**Surface energy and mean nearest-neighbour distance across films with (110) faces**

Below are surface energy and mean nearest-neighbour distance of 9 films with (110) faces. All values come from EAM calculations in LAMMPS.

| crystal | crystal structure | film | surface energy (J/m²) | mean nearest-neighbour distance (Å) |
|---|---|---|---|---|
| FeCo(110) | CsCl type | 7.9 Å | 1.75 | 2.4322 |
| Pd(110) | fcc | 9.8 Å | 1.48 | 2.6480 |
| Ag(110) | fcc | 17.6 Å | 1.02 | 2.8546 |
| Zr2Cu(110) | C2/m | 9.0 Å | 1.39 | 2.7555 |
| Co2Cu(110) | I4/mmm | 9.0 Å | 1.90 | 2.4873 |
| Co(110) | fcc | 10.0 Å | 2.59 | 2.4479 |
| AgAu(110) | P4/mmm | 10.3 Å | 1.04 | 2.7852 |
| NiCu5(110) | P4/mmm | 7.1 Å | 2.20 | 2.5266 |
| CuAu(110) | P4/mmm | 8.1 Å | 1.41 | 2.6249 |

Co(110) has the highest surface energy in the table, 2.59 J/m². The lowest surface energy, 1.02 J/m², belongs to Ag(110). A higher surface energy generally goes with a smaller mean nearest-neighbour distance in this set. One exception is NiCu5(110) compared with FeCo(110): its surface energy is higher (2.20 J/m² against 1.75 J/m²), but its mean nearest-neighbour distance is larger (2.5266 Å against 2.4322 Å). Separating the 3 crystals that contain cobalt gives a mean surface energy of 2.08 J/m² for them and 1.42 J/m² for the rest.